Table of band gaps for crystals of space group F-43m that contain oxygen

This table gives band gaps for 6 crystals of space group F-43m that contain oxygen. None of these values are measured. They come from PBEsol calculations carried out in the unnamed plane-wave code. The mean atomic mass in the table is not a result of the calculations. It follows directly from the formula.

<table>
<tr><th>crystal</th><th>mean atomic mass (u)</th><th>band gap (eV)</th></tr>
<tr><td>BaSO4</td><td>38.90</td><td>4.5</td></tr>
<tr><td>ZnSO4</td><td>26.91</td><td>4.5</td></tr>
<tr><td>SrSO4</td><td>30.61</td><td>3.9</td></tr>
<tr><td>KCaInWO6</td><td>47.38</td><td>3.1</td></tr>
<tr><td>KCaHfBiO6</td><td>56.26</td><td>1.7</td></tr>
<tr><td>BaZrNbInO6</td><td>53.23</td><td>0.5</td></tr>
</table>

Averaged over the 3 crystals that contain sulfur, the band gap is 4.3 eV. For the remaining crystals the mean is 1.8 eV. Crystals with a higher mean atomic mass mostly have a smaller band gap, though this is a tendency and not a strict rule. Compare BaSO4 with SrSO4. Although BaSO4 has the higher mean atomic mass (38.90 u versus 30.61 u), its band gap of 4.5 eV is larger than the 3.9 eV of SrSO4.